## Table of maximum zone-centre phonon frequency without LO shift, bulk modulus and Young's modulus for crystals of three elements

Each row gives one of 10 crystals of three elements. The columns hold the maximum zone-centre phonon frequency without LO shift, bulk modulus and Young's modulus, as calculated with PBEsol in the unnamed plane-wave code.

| crystal | structure | max. phonon at Γ, no LO shift (cm⁻¹) | bulk modulus (GPa) | Young's modulus (GPa) |
|---|---|---|---|---|
| PtRhMo6 | Pm-3 | 275 | 287.8 | 271.03 |
| La2Al3In | Pmm2 | 313 | 65.0 | 112.48 |
| AlNiRu | P3m1 | 373 | 213.3 | 247.21 |
| TaNb2C3 | R32 | 524 | 294.9 | 320.10 |
| Zr3CN | R-3 | 574 | 197.8 | 253.51 |
| Zr5Al2C3 | R-3m | 602 | 143.5 | 253.17 |
| InCu7O4 | C2/m | 655 | 90.1 | 20.76 |
| NbCrC2 | P4/mmm | 666 | 277.0 | 443.36 |
| VGaC2 | P3m1 | 674 | 135.8 | 94.30 |
| Ta2NbN3 | P-62c | 687 | 319.3 | 476.77 |

The highest maximum zone-centre phonon frequency without LO shift here is 687 cm⁻¹, for Ta2NbN3. The lowest is 275 cm⁻¹, for PtRhMo6. These data show no clear trend of maximum zone-centre phonon frequency without LO shift with Young's modulus. Averaged over the 3 crystals that contain aluminium, the maximum zone-centre phonon frequency without LO shift is 429 cm⁻¹. Averaged over all others, it is 579 cm⁻¹.